Here 9 films with (010) faces are listed with band gap, ionisation energy and electron affinity. These values were calculated in SIESTA with PBEsol+D3(BJ). Relaxation of the structures was done separately, with PBEsol.

| crystal | crystal structure | film | band gap (eV) | ionisation energy (eV) | electron affinity (eV) |
|---|---|---|---|---|---|
| Si2N2O(010) | Cmc2_1 | 8.3 Å | 3.010 | 6.56 | 3.55 |
| ZnCd3Se4(010) | Cm | 4.2 Å | 2.566 | 5.91 | 3.34 |
| SiGeO4(010) | Cmmm | 12.3 Å | 2.261 | 7.80 | 5.54 |
| In2Ag3BiO6(010) | C2/m | 15.3 Å | 1.565 | 4.99 | 3.42 |
| Al2B2SbAs3(010) | Cm | 3.7 Å | 1.349 | 5.23 | 3.89 |
| Ga4InSb4P(010) | Cm | 8.6 Å | 0.755 | 4.58 | 3.83 |
| Mg3ZnO4(010) | C2/m | 4.5 Å | 0.685 | 3.98 | 3.29 |
| Na3AlGeSe(010) | Ima2 | 13.8 Å | 0.559 | 2.17 | 1.61 |
| GaIn3N4(010) | Cm | 5.2 Å | 0.510 | 5.15 | 4.64 |

The table shows a tendency. As the band gap grows, the ionisation energy mostly grows as well. Compare Ga4InSb4P(010) with GaIn3N4(010). The band gap of Ga4InSb4P(010) is larger: 0.755 eV against 0.510 eV. The ionisation energy of Ga4InSb4P(010) is lower: 4.58 eV against 5.15 eV. Of the crystals in the table, Si2N2O(010) has the largest band gap, at 3.010 eV. The smallest band gap belongs to GaIn3N4(010), at 0.510 eV.